### Work function and density of states near the Fermi level of films with (0001) faces: calculated values

Below are the work function and density of states near the Fermi level of 12 films with (0001) faces, all calculated with PBEsol using CP2K. The geometries come from a prior relaxation carried out with r2SCAN.

```
crystal         crystal structure    film  work function (eV)  DOS within 0.2 eV of the Fermi level (states/eV per atom)
Pd2Pt7(0001)                P-31m  20.3 Å               5.912                                                      2.001
Ni3Sn(0001)              P6_3/mmc   4.2 Å               4.798                                                      1.636
ScCd3(0001)              P6_3/mmc   4.8 Å               4.051                                                      1.226
BaMo3Te3(0001)             P6_3/m   6.8 Å               3.254                                                      0.876
TaGe2(0001)                P6_222   9.0 Å               4.410                                                      0.777
NbSi2(0001)                P6_222  10.9 Å               4.319                                                      0.771
Pt4B(0001)                   R-3m  21.0 Å               5.698                                                      0.747
Al4CoIr2(0001)               R-3m  19.9 Å               4.583                                                      0.520
Cu3Sn(0001)              P6_3/mmc   4.2 Å               4.508                                                      0.516
LiZn3(0001)              P6_3/mmc   4.3 Å               3.999                                                      0.387
Cu3Ge(0001)              P6_3/mmc  12.5 Å               4.919                                                      0.300
AgAu2(0001)             CdI2 type  21.1 Å               5.260                                                      0.294
```

The highest density of states near the Fermi level in the table belongs to Pd2Pt7(0001) (2.001 states/eV per atom), the lowest to AgAu2(0001) (0.294 states/eV per atom). There is no clear trend linking the work function to the density of states near the Fermi level in these results.